Below are the band gap, volume per atom, density and formation energy for 8 crystals that contain sulfur, calculated with LDA as implemented in VASP.

```
crystal       structure  band gap (eV)  volume per atom (Å³)  density (g/cm³)  formation energy (eV/atom)
Zn2SeS             R-3m           0.00                16.598            6.047                     −0.5023
Mg3Zn4CdS8           Pm           2.05                20.485            3.563                     −1.0819
NaTlS2             R-3m           0.65                21.100            5.735                     −0.6473
Sn2Se3S            P3m1           0.37                23.945            5.853                     −0.3872
Zn3CdTe2S2         P3m1           0.00                24.037            5.422                     −0.4936
NaAg2BiS4         I-42m           0.00                24.502            4.879                     −0.2890
Zn2Hg2Te2SeS       Pmm2           0.00                26.531            7.027                     −0.3359
Mg6Te3SeS2           Cm           2.00                27.303            3.404                     −1.1082
```

There is a general tendency for the formation energy to be lower where the band gap is larger, with some exceptions. One pair that goes against the trend is Sn2Se3S and Zn2SeS. The band gap is 0.37 eV for Sn2Se3S and 0.00 eV for Zn2SeS, while the formation energy is −0.3872 eV/atom and −0.5023 eV/atom, so the formation energy of Sn2Se3S is higher despite its larger band gap. Calculations like these do not tell us whether all of these crystals can actually be made, and some of them exist only on paper.